Listed are 14 point defects in crystals that contain silicon together with their substitution energy and change in volume per atom. The numbers come from calculations with PBE, run in VASP.

| crystal | crystal structure | defect | substitution energy (eV) | change in volume (%) |
|---|---|---|---|---|
| SiGe2Sn3N8 | Imm2 | Al-doped, cell of 28 atoms | -1.659 | -0.467 |
| PdSi | P2_13 | Sn-doped, cell of 32 atoms | 0.296 | 2.235 |
| TiSi2 | Fddd | Hf-doped, cell of 36 atoms | 0.349 | 1.303 |
| Si | diamond | As-doped, cell of 32 atoms | 0.477 | 0.029 |
| Si3Ge | R-3 | Sb-doped, cell of 32 atoms | 0.513 | 1.647 |
| MoSi2 | P6_222 | W-doped, cell of 27 atoms | 0.567 | 0.072 |
| ZrHfCu2Si4 | P4mm | Ga-doped, cell of 32 atoms | 0.599 | 0.578 |
| TiSiC2 | P3m1 | Nb-doped, cell of 32 atoms | 0.712 | 0.681 |
| Si5Ge | P3m1 | In-doped, cell of 36 atoms | 1.174 | 1.291 |
| NiPdSi2 | P2_1/m | Au-doped, cell of 32 atoms | 1.334 | 0.924 |
| V6SiAs | Pm-3 | Al-doped, cell of 32 atoms | 1.421 | 0.567 |
| SiGe2Sn3 | P3m1 | N-doped, cell of 24 atoms | 1.458 | -3.873 |
| MnSiO4 | Cmmm | Fe-doped, cell of 36 atoms | 1.651 | -0.287 |
| SiGe2SnO8 | Cmm2 | Bi-doped, cell of 24 atoms | 3.539 | 7.778 |

In this table the substitution energy and the change in volume per atom show no clear relation to each other. The change in volume per atom spans a range from -3.873 % for N-doped SiGe2Sn3 up to 7.778 % for Bi-doped SiGe2SnO8, which mark the smallest and largest values in the set.